Effective electron mass and minimum direct gap of crystals that contain cadmium

For 14 crystals that contain cadmium, the table gives effective electron mass and minimum direct gap as calculated with PBE in FLEUR MaX-R8.1. The crystal structures come from an earlier relaxation with PBEsol.

| crystal | structure | electron mass (mₑ) | minimum direct gap (eV) |
|---|---|---|---|
| CaCdF4 | Cmmm | 0.57 | 4.6 |
| CdPbTe2 | R3m | 0.43 | 1.4 |
| CsCdBr3 | P6_3/mmc | 0.32 | 3.0 |
| Mg3Cd2O5 | Immm | 0.26 | 2.0 |
| Mg4CdS5 | I-4m2 | 0.26 | 2.7 |
| CsCdCl3 | cubic perovskite | 0.25 | 2.4 |
| CdPbS2 | R-3m | 0.23 | 1.2 |
| CdPbSeS | R3m | 0.21 | 0.9 |
| CaCd2P2 | P-3m1 | 0.12 | 1.0 |
| ZnCdSe2 | P3m1 | 0.08 | 0.8 |
| LiCdP | half-Heusler | 0.08 | 0.7 |
| ZnCdSe2 | P-4m2 | 0.08 | 0.9 |
| NaCdCuTe2 | P-4m2 | 0.06 | 0.4 |
| CdHgS2 | P-4m2 | 0.04 | 0.3 |

The effective electron mass ranges from 0.04 mₑ for CdHgS2 to 0.57 mₑ for CaCdF4. In most cases, the crystals with the larger minimum direct gap also have the larger effective electron mass. Compare Mg4CdS5 with CdPbTe2: minimum direct gap 2.7 eV against 1.4 eV, effective electron mass 0.26 mₑ against 0.43 mₑ. The minimum direct gap of Mg4CdS5 is larger, and still its effective electron mass is smaller.